The table below lists the effective hole mass and minimum direct gap of 13 crystals that contain oxygen, all of which I calculated with PBE in Quantum ESPRESSO 7.5. All structures were taken from an earlier relaxation with PBEsol.

```
crystal    structure  hole mass (mₑ)  minimum direct gap (eV)
AlInO3          R-3c           4.857                     2.18
SrBi2O6        P-31m           3.742                     1.65
CaMnO3           R-3           3.622                     1.73
Li2TaNbO6       Amm2           3.222                     3.49
Ti3SiO8         Cmmm           2.326                     1.61
LuGa2InO6      P-3m1           2.017                     2.30
YGa2InO6       P-3m1           1.978                     2.29
HfGeO4       P-42_1m           1.931                     2.64
In2Ge2O7        C2/m           1.283                     2.10
Li8TiO6          R-3           1.227                     3.62
SiGeSn2O6         R3           0.496                     3.09
PbTiO3          P4mm           0.485                     2.27
Zn3CdO4        P-43m           0.261                     0.40
```

The effective hole mass ranges from 0.261 mₑ for Zn3CdO4 to 4.857 mₑ for AlInO3. As far as this table shows, the effective hole mass does not follow the minimum direct gap in any obvious way.